## Table of density of states near the Fermi level and formation energy, crystals of space group P-6m2 that contain molybdenum

Scope: 16 crystals of space group P-6m2 that contain molybdenum. Quantities: density of states near the Fermi level and formation energy. All were calculated with r2SCAN in VASP 6.6.1.

| crystal | DOS within 0.2 eV of the Fermi level (states/eV per atom) | formation energy (eV/atom) |
|---|---|---|
| W2MoC3 | 0.164 | -0.2139 |
| Nb2MoCN2 | 0.291 | -0.7899 |
| Ta2MoCN2 | 0.306 | -0.7798 |
| TiMo2N3 | 0.341 | -0.9475 |
| NbIr6Mo | 0.458 | -0.5315 |
| Zr3MoN4 | 0.514 | -1.4561 |
| W4MoN5 | 0.520 | -0.2295 |
| NbRuMoC | 0.579 | -0.2104 |
| W2Mo3N5 | 0.581 | -0.3454 |
| Cu3Mo | 0.610 | 0.2318 |
| CrMo2N3 | 0.646 | -0.4307 |
| NbCu6Mo | 0.841 | 0.2676 |
| TaCo6Mo | 0.921 | 0.0323 |
| NbCo6Mo | 0.944 | 0.0549 |
| Pt9Mo | 1.326 | -0.0311 |
| Rh9Mo | 1.409 | -0.0073 |

Sorting by formation energy roughly sorts by density of states near the Fermi level too. A higher formation energy mostly means a higher density of states near the Fermi level. W2MoC3 and Zr3MoN4 do not fit. With -0.2139 eV/atom against -1.4561 eV/atom, W2MoC3 has the higher formation energy. Its density of states near the Fermi level, 0.164 states/eV per atom, is nonetheless lower than that of Zr3MoN4, 0.514 states/eV per atom. Cu3Mo and Pt9Mo are another exception. Cu3Mo has the higher formation energy (0.2318 eV/atom against -0.0311 eV/atom), but its density of states near the Fermi level is lower (0.610 states/eV per atom against 1.326 states/eV per atom). Mean density of states near the Fermi level: 0.335 states/eV per atom for the 4 crystals that contain carbon, 0.759 states/eV per atom for the rest.